The table lists change in volume per atom and maximum gap near the Fermi level for 15 point defects in crystals that contain germanium. All values were calculated with PBE in VASP.

```
crystal,crystal structure,defect,change in volume (%),max. gap near the Fermi level (eV)
In2Ge2O7,C2/m,"Si-doped, cell of 33 atoms",-4.07,1.528
SiGe,zinc blende,"C-doped, cell of 32 atoms",-3.28,0.264
ZnGeO3,R-3,25% B,-1.95,1.831
Mg2TiGeO6,R3,"Cu-doped, cell of 40 atoms",0.07,1.816
Si5Ge,P2/m,"As-doped, cell of 24 atoms",0.30,0.212
MgZnGeO4,C2/m,6.25% N,0.34,1.636
SiGeO4,C2,"N-doped, cell of 36 atoms",0.45,2.480
Si3GeO8,P2/m,8.33% B,0.87,3.353
SiGe5N8,I-4,10% Ga,0.91,1.891
GeSnO4,I4_1md,16.7% Sb,1.07,0.379
ZrGeO4,Pmn2_1,"Bi-doped, cell of 24 atoms",2.65,1.124
GeC,zinc blende,"Ga-doped, cell of 32 atoms",4.84,0.731
Ge2SiN4,I-42d,"In-doped, cell of 28 atoms",4.90,1.796
Si2GeN4,Pm,"Ce-doped, cell of 28 atoms",6.78,1.392
TiSi2GeN4O2,P1,25% Cl,7.41,3.015
```

The change in volume per atom is largest for TiSi2GeN4O2 with 25% Cl and smallest for Si-doped In2Ge2O7, at 7.41 % and -4.07 % respectively. Maximum gap near the Fermi level does not follow change in volume per atom in any clear way here. A mean change in volume per atom of 5.00 % holds for the 4 crystals that contain nitrogen, against 0.12 % for the rest.